The following table reports calculated values of the density, formation energy and mean nearest-neighbour distance for 10 crystals that contain hafnium, obtained at the PBEsol level in VASP 6.6.1.

```
crystal     structure  density (g/cm³)  formation energy (eV/atom)  mean nearest-neighbour distance (Å)
HfTa3Si4         Pmm2           10.798                      -0.364                                2.666
HfIr2WO8         Pmmm           10.736                      -1.781                                1.988
ZrHf2Ti2N5       Imm2            9.540                      -1.935                                2.167
HfPtSi4          Amm2            8.966                      -0.318                                2.582
NaLaHf2O6        Amm2            7.569                      -3.359                                2.130
HfSnSe4         P-4m2            6.981                      -0.628                                2.647
ZrHfVGeO8         I-4            6.970                      -2.849                                1.851
HfTi3Se8         Cmmm            6.446                      -0.803                                2.641
HfTi2GeO8        Pmmm            6.142                      -2.875                                1.948
HfSn3Se4S4       R-3m            5.518                      -0.601                                2.611
```

The highest formation energy in the set belongs to HfPtSi4 (-0.318 eV/atom), and the lowest to NaLaHf2O6 (-3.359 eV/atom). Taken together, the entries show the mean nearest-neighbour distance growing with the formation energy in most cases, so that a higher formation energy mostly goes with a larger mean nearest-neighbour distance. One departure from the trend concerns HfPtSi4 and HfSnSe4. Although the formation energy of HfPtSi4 is higher, at -0.318 eV/atom compared with -0.628 eV/atom, its mean nearest-neighbour distance is smaller, 2.582 Å against 2.647 Å. Averaged over the 4 crystals that contain oxygen, the formation energy is -2.716 eV/atom, while the other crystals average -0.775 eV/atom. Some of the crystals considered here exist only on paper, and calculations of this kind do not reveal whether all of them can be made.